### Calculated formation energy and Debye temperature for crystals that contain tantalum

This table holds formation energy and Debye temperature for 9 crystals that contain tantalum. The values come from PET-OMAD-S calculations run in UPET 0.3.1.

```json
[
  {"crystal": "ZrTaCu2 (P-6m2)", "formation energy (eV/atom)": 0.226, "elastic Debye temperature (K)": 171.08},
  {"crystal": "TiTaCu2 (Pmmm)", "formation energy (eV/atom)": 0.009, "elastic Debye temperature (K)": 309.27},
  {"crystal": "TaNbSb2 (Imm2)", "formation energy (eV/atom)": -0.129, "elastic Debye temperature (K)": 304.55},
  {"crystal": "Ti2TaRu3 (Cmmm)", "formation energy (eV/atom)": -0.615, "elastic Debye temperature (K)": 393.40},
  {"crystal": "TaPdSi (Pnma)", "formation energy (eV/atom)": -0.692, "elastic Debye temperature (K)": 347.21},
  {"crystal": "HfTaC2 (P-6m2)", "formation energy (eV/atom)": -0.729, "elastic Debye temperature (K)": 491.59},
  {"crystal": "Ti2Ta2NbC5 (Imm2)", "formation energy (eV/atom)": -0.823, "elastic Debye temperature (K)": 613.99},
  {"crystal": "Ti3Ta2NbC6 (P2/m)", "formation energy (eV/atom)": -0.866, "elastic Debye temperature (K)": 644.06},
  {"crystal": "TaNb4CN4 (Amm2)", "formation energy (eV/atom)": -1.157, "elastic Debye temperature (K)": 652.72}
]
```

In most pairs, the crystal with the higher formation energy has the lower Debye temperature. An exception appears with TiTaCu2 (formation energy 0.009 eV/atom, Debye temperature 309.27 K) and TaNbSb2 (formation energy −0.129 eV/atom, Debye temperature 304.55 K): the crystal with the higher formation energy, TiTaCu2, has the higher Debye temperature. For the Debye temperature, the two ends of the table are ZrTaCu2 at 171.08 K and TaNb4CN4 at 652.72 K.